### Table of distance to the site's neighbours and maximum gap near the Fermi level for aluminium-doped crystals

The table contains 14 aluminium-doped crystals. For each crystal it shows the distance to the site's neighbours and maximum gap near the Fermi level, calculated with PBE+D3(BJ) in VASP.

\begin{tabular}{lrrrr}
\hline
crystal & crystal structure & defect & mean distance to neighbours (Å) & max. gap near the Fermi level (eV) \\
\hline
MoSe2 & P6\_3/mmc & Al-doped, +3\% biaxial strain in the (0001) plane, cell of 24 atoms & 2.55 & 0.527 \\
GaIn3Se4 & P3m1 & Al-doped, cell of 32 atoms & 2.53 & 0.427 \\
GaIn3Te2Se2 & P3m1 & Al-doped, cell of 32 atoms & 2.53 & 0.245 \\
WMoSe4 & P-6m2 & Al-doped, cell of 24 atoms & 2.53 & 0.623 \\
GaInSe2 & P3m1 & Al-doped, cell of 32 atoms & 2.52 & 0.377 \\
Sn3Se2S4 & P-3m1 & Al-doped, cell of 36 atoms & 2.48 & 0.668 \\
Ga3InTeSe3 & P3m1 & Al-doped, cell of 32 atoms & 2.47 & 0.266 \\
In4Se3S & P3m1 & Al-doped, cell of 32 atoms & 2.42 & 0.446 \\
GaIn3S4 & P3m1 & Al-doped, cell of 32 atoms & 2.40 & 0.946 \\
SiSe2 & Ibam & Al-doped, cell of 36 atoms & 2.40 & 1.472 \\
CdCl2 & R-3m & Al-doped, cell of 36 atoms & 2.36 & 3.304 \\
Ga3InS4 & P3m1 & Al-doped, cell of 32 atoms & 2.35 & 1.353 \\
CdHgBr4 & P-4m2 & Al-doped, +2\% biaxial strain in the (001) plane, cell of 24 atoms & 2.35 & 1.446 \\
CdMoTeO6 & P-42\_1m & Al-doped, cell of 36 atoms & 1.84 & 2.886 \\
\hline
\end{tabular}

Al-doped CdCl2 has the largest maximum gap near the Fermi level, 3.304 eV. Al-doped GaIn3Te2Se2 has the smallest, 0.245 eV. When the crystals are compared by distance to the site's neighbours, those with a larger distance to the site's neighbours mostly have a smaller maximum gap near the Fermi level.

Al-doped MoSe2 and Al-doped Ga3InTeSe3 do not follow this tendency. Al-doped MoSe2 has the larger distance to the site's neighbours (2.55 Å against 2.47 Å), but its maximum gap near the Fermi level is larger (0.527 eV against 0.266 eV). Likewise, Al-doped WMoSe4 does not follow the tendency when set against Al-doped GaInSe2. With 2.53 Å, Al-doped WMoSe4 has the larger distance to the site's neighbours, while Al-doped GaInSe2 has 2.52 Å. The maximum gap near the Fermi level of Al-doped WMoSe4, however, is larger: 0.623 eV, where Al-doped GaInSe2 has 0.377 eV. If we take the 3 crystals that contain cadmium, their average maximum gap near the Fermi level is 2.545 eV. The remaining crystals average 0.668 eV. For Al-doped CdCl2 and Al-doped Ga3InS4, the distance to the site's neighbours is 2.36 Å and 2.35 Å, respectively, which is nearly the same. The maximum gap near the Fermi level is 3.304 eV and 1.353 eV, which is clearly different.